# Crystals of three elements and their net spin moments per atom

For 8 crystals of three elements, the net spin moments per atom were calculated with HSE06+D3(BJ)-ATM. The program used was the unnamed code. The table below shows the results. Before these calculations, the structures had been relaxed with PBEsol, which is a different method. Only the mean atomic mass does not come from the calculations. It is computed from the formula.

| crystal | structure | mean atomic mass (u) | net moment per atom (μB) |
|---|---|---|---|
| Sm2TeS2 | P-3m1 | 98.49 | 2.005 |
| SmClO | P4/nmm | 67.27 | 1.667 |
| Nd2TeS2 | P-3m1 | 96.04 | 1.200 |
| CsErSe4 | P4/nbm | 102.68 | 0.500 |
| CsErS4 | P4/nbm | 71.40 | 0.500 |
| SrRuO3 | I4/mcm | 47.34 | 0.400 |
| VSiO4 | I4_1md | 23.84 | 0.167 |
| Ti3VO8 | C2/m | 26.88 | 0.083 |

In general, the mean atomic mass is higher where the net spin moment per atom is larger, although there are exceptions. Compare SmClO and CsErSe4. SmClO has the larger net spin moment per atom, 1.667 μB against 0.500 μB. Its mean atomic mass, however, is lower: 67.27 u against 102.68 u. Averaged over the 3 crystals that contain sulfur, the net spin moment per atom is 1.235 μB. Averaged over the rest, it is 0.563 μB.